**Density and mean nearest-neighbour distance across crystals of space group P4/nmm that contain oxygen**

For 17 crystals of space group P4/nmm that contain oxygen we have calculated the density and mean nearest-neighbour distance with MACE-MPA-0, and the runs were done in MACE. The results are tabulated below. Mean atomic masses are worked out from the formulae alone and are not part of the computed results.

| crystal | density (g/cm³) | mean atomic mass (u) | mean nearest-neighbour distance (Å) |
|---|---|---|---|
| Li2TiSiO5 | 2.985 | 19 | 1.760 |
| MoO3 | 4.032 | 36 | 1.830 |
| NaNdSO | 4.675 | 54 | 2.527 |
| ZnGeO2 | 4.755 | 43 | 2.064 |
| WMoO6 | 5.358 | 47 | 1.850 |
| ReMoO6 | 5.561 | 47 | 1.837 |
| LaIO | 5.600 | 94 | 2.760 |
| LaHO | 5.622 | 52 | 2.439 |
| WPO5 | 5.770 | 42 | 1.633 |
| LaOF | 5.857 | 58 | 2.485 |
| LaAgSO | 6.526 | 74 | 2.538 |
| BaSrHfNbO6 | 6.885 | 59 | 2.229 |
| SrTiSnPbO6 | 7.047 | 56 | 2.148 |
| CuBiSeO | 8.587 | 92 | 2.438 |
| CuBiTeO | 8.621 | 104 | 2.517 |
| Hg3SiO5 | 9.065 | 79 | 1.950 |
| NdAuSO | 9.156 | 97 | 2.530 |

The largest mean nearest-neighbour distance in the table belongs to LaIO (2.760 Å), and the smallest to WPO5 (1.633 Å). By and large, the mean nearest-neighbour distance rises with the mean atomic mass. Crystals whose mean atomic mass is higher tend to have a mean nearest-neighbour distance that is larger. It does not hold for Hg3SiO5 against NaNdSO: mean atomic mass 79 u against 54 u, but mean nearest-neighbour distance 1.950 Å against 2.527 Å, so the mean nearest-neighbour distance of Hg3SiO5 is smaller.